Crystals of space group C2/m: calculated formation energies

We report the formation energies of 11 crystals of space group C2/m, calculated at the PBEsol level with Quantum ESPRESSO. The mean atomic mass requires no calculation, as it is fixed by the chemical formula.

```
crystal        formation energy (eV/atom)  mean atomic mass (u)
Li2CrCoO4                          −1.846                  23.6
YSc2InN4                           −1.439                  43.7
Mg3ZnW4N8                          −0.913                  61.6
Nb6C5                              −0.706                  56.1
Bi4INO4                            −0.688                 104.1
MgBe2PN                            −0.598                  17.5
Sr2CaMgCu4Sb4                      −0.563                  81.7
Ta3W2C5                            −0.335                  97.1
Sb2Te2Se                           −0.150                 115.5
AlIn3N4                            −0.142                  53.4
Si2C3                               0.589                  18.4
```

Comparison of the formation energy with the mean atomic mass reveals no consistent trend across these crystals. The mean formation energy is −0.151 eV/atom for the 3 crystals that contain carbon and −0.792 eV/atom for all others. Calculations of this sort leave open whether every crystal here can be made, and some remain purely theoretical.